**Point defects in crystals that contain tin: change in volume per atom and distance to the site's neighbours**

I ran r2SCAN calculations in VASP for 8 point defects in crystals that contain tin. The table gives their change in volume per atom and distance to the site's neighbours.

```
crystal    crystal structure                      defect  change in volume (%)  mean distance to neighbours (Å)
Si3Ge4Sn                  Cm   C-doped, cell of 32 atoms                  -4.2                             2.03
SnPb3S4               P4/mmm  In-doped, cell of 32 atoms                  -0.5                             2.92
Si4Sn                  I-4m2                    6.25% Co                  -2.1                             2.34
SnTe               rock salt  Bi-doped, cell of 32 atoms                   0.3                             3.21
Si11Sn                    Cm                    9.09% Ga                   1.1                             2.43
ZnSnSb2                I-42d  Te-doped, cell of 32 atoms                   1.3                             2.85
Ba2TiSnO6              Fm-3m  Ta-doped, cell of 40 atoms                  -0.1                             2.02
HfSnO4                Pmn2_1  In-doped, cell of 24 atoms                   1.4                             2.16
```

In this set, the distance to the site's neighbours doesn't follow the change in volume per atom in any clear direction.